How crystals that contain antimony compare in longitudinal speed of sound and bulk modulus

Calculations with PBEsol in VASP supply the longitudinal speed of sound and bulk modulus of 13 crystals that contain antimony, which the following table sets side by side.

```
crystal         structure  longitudinal speed of sound (km/s)  bulk modulus (GPa)
K2AuSb               Cmcm                                 2.5                19.0
In2BiSb             P-4m2                                 3.1                39.0
In6Sb3As2P           P3m1                                 3.8                49.5
GaHgSbSe              R3m                                 3.4                50.6
Al2In2Sb3As          Cmm2                                 4.1                51.2
In4SbAs2P             R3m                                 4.0                53.3
Al2InSb2As             Cm                                 4.4                54.5
Al3GaSb2As2          Cmm2                                 4.9                61.1
In2SbP               R-3m                                 3.8                66.2
BaSbPO2            P4/mmm                                 5.3                92.5
SrSb2O6             P-31m                                 5.5                98.3
TbNiSb       half-Heusler                                 4.4                98.4
NbSb2                C2/m                                 5.0               108.7
```

Crystals with a higher longitudinal speed of sound mostly have a higher bulk modulus as well. With a longitudinal speed of sound of 4.1 km/s, Al2In2Sb3As outranks In2SbP at 3.8 km/s. Its bulk modulus, however, comes out lower: 51.2 GPa for Al2In2Sb3As against 66.2 GPa for In2SbP. Compare BaSbPO2 with TbNiSb and the rule fails again. The longitudinal speed of sound is higher for BaSbPO2, 5.3 km/s rather than 4.4 km/s. The bulk modulus, however, is lower for BaSbPO2: 92.5 GPa, where TbNiSb has 98.4 GPa. Split the table in two: 6 crystals contain indium and average a bulk modulus of 52.3 GPa, and the remaining ones average 75.5 GPa.